# Table of change in volume per atom and maximum gap near the Fermi level for point defects in crystals that contain germanium

Listed below are 9 point defects in crystals that contain germanium. For each, the change in volume per atom and maximum gap near the Fermi level were calculated with r2SCAN, using the unnamed plane-wave code.

| crystal | crystal structure | defect | change in volume (%) | max. gap near the Fermi level (eV) |
|---|---|---|---|---|
| CdGeAs2 | I-42d | Al-doped, cell of 40 atoms | -0.09 | 0.220 |
| GeTe | R3m | In-doped, cell of 54 atoms | 0.23 | 0.295 |
| Si15Ge | Cm | In-doped, cell of 48 atoms | 1.25 | 0.425 |
| Si7Ge3 | Imm2 | 6.67% As | -0.17 | 0.668 |
| Ge3Sn3N8 | Pm | Sb-doped, cell of 28 atoms | 3.20 | 0.881 |
| Ge2SnN4 | P2_1/m | Sb-doped, cell of 42 atoms | 2.20 | 1.304 |
| MgSc2GeO6 | P2_1/c | P-doped, cell of 40 atoms | 5.73 | 1.897 |
| ZrGeO4 | P4/nbm | Bi-doped, cell of 24 atoms | 5.62 | 2.292 |
| SiGe5N8 | Cc | O-doped, cell of 28 atoms | 1.93 | 2.760 |

- The largest change in volume per atom in the table belongs to P-doped MgSc2GeO6, at 5.73 %. The smallest belongs to Si7Ge3 with 6.67% As, at -0.17 %.
- The maximum gap near the Fermi level and the change in volume per atom tend to rise together. Where the maximum gap near the Fermi level is larger, the change in volume per atom is mostly larger too.
- Si7Ge3 with 6.67% As and In-doped GeTe go against this tendency. Si7Ge3 with 6.67% As has the larger maximum gap near the Fermi level of the two (0.668 eV against 0.295 eV). Yet its change in volume per atom is smaller (-0.17 % against 0.23 %).
- Likewise, O-doped SiGe5N8 runs against the tendency when compared with Sb-doped Ge3Sn3N8. Its maximum gap near the Fermi level of 2.760 eV is larger than the 0.881 eV of Sb-doped Ge3Sn3N8. Its change in volume per atom of 1.93 % is smaller than the 3.20 % of Sb-doped Ge3Sn3N8.